I calculated the minimum direct gap, electron affinity and mean nearest-neighbour distance of 7 films with (010) faces that contain oxygen with LDA in VASP, and the table below lists the results.

```json
[
  {"crystal": "Na2SO4(010)", "crystal structure": "Fddd", "film": "4.8 Å", "minimum direct gap (eV)": 4.69, "electron affinity (eV)": 2.1, "mean nearest-neighbour distance (Å)": 1.71},
  {"crystal": "HfSiO4(010)", "crystal structure": "Cmmm", "film": "6.5 Å", "minimum direct gap (eV)": 2.01, "electron affinity (eV)": 5.6, "mean nearest-neighbour distance (Å)": 1.81},
  {"crystal": "SnSiO4(010)", "crystal structure": "Cmmm", "film": "9.6 Å", "minimum direct gap (eV)": 1.47, "electron affinity (eV)": 5.9, "mean nearest-neighbour distance (Å)": 1.84},
  {"crystal": "Ta2O5(010)", "crystal structure": "Cmmm", "film": "13.0 Å", "minimum direct gap (eV)": 1.91, "electron affinity (eV)": 5.1, "mean nearest-neighbour distance (Å)": 1.92},
  {"crystal": "ZrHfO4(010)", "crystal structure": "Pmmn", "film": "3.5 Å", "minimum direct gap (eV)": 3.64, "electron affinity (eV)": 2.8, "mean nearest-neighbour distance (Å)": 1.97},
  {"crystal": "Li3Zn2SbO6(010)", "crystal structure": "C2/m", "film": "9.0 Å", "minimum direct gap (eV)": 2.59, "electron affinity (eV)": 3.5, "mean nearest-neighbour distance (Å)": 1.98},
  {"crystal": "LaYSc2O6(010)", "crystal structure": "Cm", "film": "3.4 Å", "minimum direct gap (eV)": 2.88, "electron affinity (eV)": 2.6, "mean nearest-neighbour distance (Å)": 2.01}
]
```

Where the minimum direct gap is larger, the electron affinity is usually smaller. The rule is not strict. I note HfSiO4(010) as an exception. Against Ta2O5(010), it has the larger minimum direct gap (2.01 eV against 1.91 eV), while its electron affinity is larger (5.6 eV against 5.1 eV). The minimum direct gap runs from 1.47 eV for SnSiO4(010) up to 4.69 eV for Na2SO4(010).